Below are 14 crystals of space group R3m. The columns give their elastic constant C44, Debye temperature and mean nearest-neighbour distance. These values come from MACE-MPA-0 calculations in MACE.

| crystal | C44 (GPa) | elastic Debye temperature (K) | mean nearest-neighbour distance (Å) |
|---|---|---|---|
| Ca2Zn3O5 | 8 | 301.20 | 2.0497 |
| CaZnO2 | 12 | 321.70 | 2.0654 |
| ZnGaIn3CdO8 | 45 | 389.97 | 2.0893 |
| HfTi2V2N5 | 143 | 611.51 | 2.1120 |
| Si5Ge9 | 38 | 374.98 | 2.4198 |
| MgHgS2 | 14 | 214.31 | 2.5023 |
| CoNi3Cu4 | 58 | 419.60 | 2.5038 |
| Zn4CdHg3Se8 | 14 | 182.76 | 2.5445 |
| CdSnAsP | 11 | 194.16 | 2.5497 |
| Al3NiAg | 34 | 327.91 | 2.6366 |
| TlCdSbS | 12 | 148.84 | 2.7265 |
| Li2Ga2CdSn | 16 | 222.71 | 2.7325 |
| Ge4Te3Se | 16 | 176.99 | 2.7368 |
| Li2Ag | 7 | 196.34 | 2.8119 |

The Debye temperature mostly grows with the elastic constant C44. A few crystals may break this pattern. Ge4Te3Se and Ca2Zn3O5 go against this tendency. Ge4Te3Se has the higher elastic constant C44, 16 GPa against 8 GPa. Yet its Debye temperature is lower, 176.99 K against 301.20 K.

Some of these crystals exist only on paper. Whether all of them can be made is not shown by such calculations.